## Crystals that contain cadmium: Debye temperature, density and Poisson's ratio

For 12 crystals that contain cadmium, Debye temperature, density and Poisson's ratio were computed. The method was LDA, and the program was GPAW. The table shows the results.

| crystal | structure | elastic Debye temperature (K) | density (g/cm³) | Poisson's ratio |
|---|---|---|---|---|
| CdAu3 | Cu3Au type | 158.76 | 17.0 | 0.43 |
| YCdPb | half-Heusler | 116.07 | 8.5 | 0.43 |
| ZnCdO2 | P-4m2 | 281.15 | 6.6 | 0.41 |
| CdSe | wurtzite | 185.71 | 5.9 | 0.37 |
| CdSe | zinc blende | 188.77 | 5.9 | 0.37 |
| Mg2CdS3 | I-4m2 | 287.54 | 3.2 | 0.37 |
| MgCd2Te2S | I-4m2 | 184.24 | 5.1 | 0.37 |
| Cd2TeSe | P-4m2 | 176.39 | 6.0 | 0.36 |
| HgCdTe2 | P-4m2 | 152.88 | 7.2 | 0.35 |
| Cd3HgTe4 | P-43m | 160.70 | 6.7 | 0.35 |
| ZnCdSeS | P3m1 | 246.33 | 5.3 | 0.35 |
| Zn2CdS3 | I-4m2 | 308.25 | 4.7 | 0.34 |

Crystals with a higher density mostly have a lower Debye temperature. ZnCdO2 does not follow this. Its density is higher than that of MgCd2Te2S, 6.6 g/cm³ against 5.1 g/cm³. Yet its Debye temperature is higher: 281.15 K against 184.24 K. CdAu3 has the highest density in the table, 17.0 g/cm³. The lowest density belongs to Mg2CdS3, with 3.2 g/cm³. ZnCdO2 and Cd3HgTe4 almost match in density (6.6 g/cm³, 6.7 g/cm³). In Debye temperature they differ clearly (281.15 K, 160.70 K). LDA usually gives volumes slightly smaller than measured. Densities are therefore slightly too high.